# Results for crystals that contain cadmium: bulk modulus and mean nearest-neighbour distance

For 15 crystals that contain cadmium, the bulk modulus and mean nearest-neighbour distance were computed at the PET-OMAD-S level in UPET 0.3.1 and are listed here.

| crystal | bulk modulus (GPa) | mean nearest-neighbour distance (Å) |
|---|---|---|
| MgZn2CdTe4 (Pm) | 41.6 | 2.6764 |
| Zn2Cd3HgTe6 (Cm) | 42.5 | 2.7097 |
| ZnCd3Te3Se (R3m) | 44.1 | 2.6140 |
| Cd2TeSe (I-42d) | 45.2 | 2.6847 |
| Zn2Cd2Te3S (Cm) | 47.9 | 2.5473 |
| CdHg2Se2S (Cmc2_1) | 53.0 | 2.5695 |
| CdHgSeS (P3m1) | 53.5 | 2.5586 |
| CdSnTeSe (P4/mmm) | 53.6 | 2.9178 |
| Zn3CdTe2S2 (Cmm2) | 56.6 | 2.4514 |
| Al2CdPt (P-3m1) | 58.0 | 2.5603 |
| Zn2Cd3Se2S3 (R3m) | 60.6 | 2.4232 |
| BeCd2HgS4 (Pm) | 64.4 | 2.3145 |
| Cd3Sn3B2C2 (P-6m2) | 86.8 | 2.2992 |
| ZnCdO2 (P-4m2) | 121.6 | 2.0317 |
| Cd4Si2GeSnN8 (P1) | 155.5 | 1.9113 |

There was a general trend in the table for the mean nearest-neighbour distance to be smaller when the bulk modulus was higher. The trend did not hold for CdSnTeSe and ZnCd3Te3Se: CdSnTeSe had the higher bulk modulus (53.6 GPa, against 44.1 GPa for ZnCd3Te3Se), but its mean nearest-neighbour distance, 2.9178 Å, was larger than that of ZnCd3Te3Se, 2.6140 Å. Of the crystals in the table, CdSnTeSe had the largest mean nearest-neighbour distance (2.9178 Å) and Cd4Si2GeSnN8 the smallest mean nearest-neighbour distance (1.9113 Å). Some of these crystals exist only on paper, and calculations of this kind do not tell whether they can be made.